Listed in the table are the formation energy, mean nearest-neighbour distance, effective hole mass and density of 6 crystals of space group Pm that contain phosphorus, computed with r2SCAN using the GPAW 26.7.0 code.

| crystal | formation energy (eV/atom) | mean nearest-neighbour distance (Å) | hole mass (mₑ) | density (g/cm³) |
|---|---|---|---|---|
| Al2Ga2AsP3 | -0.59 | 2.38 | 0.33 | 3.55 |
| Al6As5P | -0.65 | 2.43 | 0.28 | 3.49 |
| In8As5P3 | -0.39 | 2.59 | 0.08 | 5.27 |
| Al4Sb2AsP | -0.42 | 2.48 | 0.24 | 3.74 |
| Al4AsP3 | -0.71 | 2.38 | 0.42 | 2.71 |
| Ga2In2AsP3 | -0.41 | 2.44 | 0.20 | 4.73 |

Every crystal holds the same position whether the table is sorted by density or by formation energy.

It should be kept in mind that these calculations cannot show whether each crystal can be made. Some exist only on paper.